For this table we took 19 crystals that contain nickel and ran PBEsol calculations in VASP to get their formation energy, maximum atomic spin moment and degree of spin polarisation near the Fermi level. Mean atomic mass was taken straight from the formula rather than from the calculations.

```json
[
  {"crystal": "CoNi3", "structure": "P6_3/mmc", "mean atomic mass (u)": 58.75, "formation energy (eV/atom)": 0.0200, "max. spin moment of an atom (μB)": 1.75, "degree of spin polarisation (%)": 78.7},
  {"crystal": "CoNi", "structure": "P4/nmm", "mean atomic mass (u)": 58.81, "formation energy (eV/atom)": 0.0045, "max. spin moment of an atom (μB)": 1.63, "degree of spin polarisation (%)": 74.9},
  {"crystal": "Ni2Au", "structure": "Immm", "mean atomic mass (u)": 104.79, "formation energy (eV/atom)": 0.0956, "max. spin moment of an atom (μB)": 0.47, "degree of spin polarisation (%)": 74.2},
  {"crystal": "Co2NiAg", "structure": "Pmm2", "mean atomic mass (u)": 71.11, "formation energy (eV/atom)": 0.3140, "max. spin moment of an atom (μB)": 1.70, "degree of spin polarisation (%)": 70.8},
  {"crystal": "Fe3CoNiPd", "structure": "P4mm", "mean atomic mass (u)": 65.26, "formation energy (eV/atom)": 0.0139, "max. spin moment of an atom (μB)": 2.79, "degree of spin polarisation (%)": 67.6},
  {"crystal": "Ni3Pt", "structure": "Cmmm", "mean atomic mass (u)": 92.79, "formation energy (eV/atom)": -0.0369, "max. spin moment of an atom (μB)": 0.75, "degree of spin polarisation (%)": 67.6},
  {"crystal": "CoNiCuPt", "structure": "Pmmm", "mean atomic mass (u)": 94.06, "formation energy (eV/atom)": 0.0113, "max. spin moment of an atom (μB)": 1.77, "degree of spin polarisation (%)": 64.7},
  {"crystal": "InCo3NiCu3", "structure": "P-6m2", "mean atomic mass (u)": 67.62, "formation energy (eV/atom)": 0.1630, "max. spin moment of an atom (μB)": 1.43, "degree of spin polarisation (%)": 63.1},
  {"crystal": "FeNi2Pt", "structure": "Cmmm", "mean atomic mass (u)": 92.08, "formation energy (eV/atom)": -0.0820, "max. spin moment of an atom (μB)": 2.90, "degree of spin polarisation (%)": 60.7},
  {"crystal": "Fe2CoNi4Pt", "structure": "Pmm2", "mean atomic mass (u)": 75.06, "formation energy (eV/atom)": -0.0997, "max. spin moment of an atom (μB)": 2.88, "degree of spin polarisation (%)": 52.1},
  {"crystal": "Fe4CoNi5", "structure": "P4/mmm", "mean atomic mass (u)": 57.58, "formation energy (eV/atom)": -0.0417, "max. spin moment of an atom (μB)": 2.48, "degree of spin polarisation (%)": 39.8},
  {"crystal": "Fe2NiPt", "structure": "Cmmm", "mean atomic mass (u)": 91.37, "formation energy (eV/atom)": -0.1125, "max. spin moment of an atom (μB)": 2.67, "degree of spin polarisation (%)": 39.0},
  {"crystal": "CrNi5", "structure": "Cmmm", "mean atomic mass (u)": 57.58, "formation energy (eV/atom)": -0.0057, "max. spin moment of an atom (μB)": 1.26, "degree of spin polarisation (%)": 21.0},
  {"crystal": "CoNiMo2", "structure": "P3m1", "mean atomic mass (u)": 77.38, "formation energy (eV/atom)": 0.2272, "max. spin moment of an atom (μB)": 0.70, "degree of spin polarisation (%)": 10.3},
  {"crystal": "CoNi2PtB2", "structure": "Fmm2", "mean atomic mass (u)": 65.50, "formation energy (eV/atom)": -0.2469, "max. spin moment of an atom (μB)": 0.81, "degree of spin polarisation (%)": 8.4},
  {"crystal": "Mn2Ni3Pd2Pt", "structure": "Pmm2", "mean atomic mass (u)": 86.73, "formation energy (eV/atom)": -0.1510, "max. spin moment of an atom (μB)": 3.55, "degree of spin polarisation (%)": 5.6},
  {"crystal": "Ni3O", "structure": "P6_322", "mean atomic mass (u)": 48.02, "formation energy (eV/atom)": -0.0816, "max. spin moment of an atom (μB)": 0.29, "degree of spin polarisation (%)": 4.0},
  {"crystal": "Ta4Co4NiRu", "structure": "P4/mmm", "mean atomic mass (u)": 111.93, "formation energy (eV/atom)": -0.1488, "max. spin moment of an atom (μB)": 1.18, "degree of spin polarisation (%)": 1.8},
  {"crystal": "FeNi3Ir3Ge", "structure": "P4mm", "mean atomic mass (u)": 110.15, "formation energy (eV/atom)": -0.0993, "max. spin moment of an atom (μB)": 2.50, "degree of spin polarisation (%)": 1.0}
]
```

As a tendency rather than a strict rule, the crystals with the higher formation energies also had the higher degrees of spin polarisation near the Fermi level. Take CoNiMo2 and Ni3Pt. CoNiMo2 had a higher formation energy (0.2272 eV/atom vs. −0.0369 eV/atom) but a lower degree of spin polarisation near the Fermi level (10.3 % vs. 67.6 %), which went against the trend. The highest degree of spin polarisation near the Fermi level in the table belonged to CoNi3 (78.7 %), and the lowest degree of spin polarisation near the Fermi level belonged to FeNi3Ir3Ge (1.0 %). For Fe2CoNi4Pt and FeNi3Ir3Ge the formation energy was practically the same (−0.0997 eV/atom and −0.0993 eV/atom), while the degree of spin polarisation near the Fermi level was not, with 52.1 % for Fe2CoNi4Pt and 1.0 % for FeNi3Ir3Ge.